# Calculated maximum gap near the Fermi level and maximum atomic spin moment for point defects in crystals that contain oxygen

This data set lists the maximum gap near the Fermi level and maximum atomic spin moment of 15 point defects in crystals that contain oxygen, all calculated with PBE in FLEUR. All crystal structures in this set come from an earlier relaxation with PBEsol.

\begin{tabular}{lrrrr}
\hline
crystal & crystal structure & defect & max. gap near the Fermi level (eV) & max. spin moment of an atom (μB) \\
\hline
KLaO2 & R-3m & Ba-doped, cell of 28 atoms & 3.860 & 0.10 \\
Ga2O3 & R-3c & 25\% Cd & 2.004 & 0.16 \\
ZrO2 & rutile & 25\% F, +1\% biaxial strain in the (001) plane & 3.816 & 0.32 \\
LiAlO2 & R-3m & F interstitial, −0.75\% biaxial strain in the (0001) plane, cell of 29 atoms & 4.802 & 0.41 \\
MgZnAl4O8 & F-43m & 12.5\% N & 3.388 & 0.49 \\
La2O3 & P-3m1 & P-doped, +1.5\% biaxial strain in the (0001) plane, cell of 30 atoms & 2.317 & 0.54 \\
Sn3PbO8 & Cmmm & Sn vacancy (site 1 of 2), cell of 23 atoms & 0.442 & 0.54 \\
HfO2 & rutile & 25\% N & 2.027 & 0.57 \\
Na3ClO & Pm-3m & 25\% P & 1.146 & 0.58 \\
BaZrO3 & cubic perovskite & 16.7\% N & 1.833 & 0.60 \\
Mg2ZnO3 & P-3m1 & Cu-doped, cell of 24 atoms & 1.899 & 0.62 \\
TiSnO4 & Cmmm & V-doped, cell of 24 atoms & 1.101 & 0.84 \\
SrTiO3 & cubic perovskite & Ti-on-Sr antisite, cell of 40 atoms & 1.743 & 1.31 \\
Li2MnO2 & P-3m1 & 25\% N & 0.520 & 4.26 \\
Ca3MnO4 & C2/m & 8.33\% Sc, +0.5\% biaxial strain in the (010) plane & 0.878 & 4.32 \\
\hline
\end{tabular}

There is a tendency, with some exceptions, for the maximum gap near the Fermi level to be smaller in crystals where the maximum atomic spin moment is larger. The Ti-on-Sr antisite in SrTiO3 and the Sn vacancy in Sn3PbO8 go against this tendency. The maximum atomic spin moment of the Ti-on-Sr antisite in SrTiO3 (1.31 μB) is larger than that of the Sn vacancy in Sn3PbO8 (0.54 μB), yet its maximum gap near the Fermi level (1.743 eV) is larger than the maximum gap near the Fermi level of the Sn vacancy in Sn3PbO8 (0.442 eV). Of all crystals in the table, the F interstitial in LiAlO2 has the largest maximum gap near the Fermi level (4.802 eV) and the Sn vacancy in Sn3PbO8 the smallest (0.442 eV).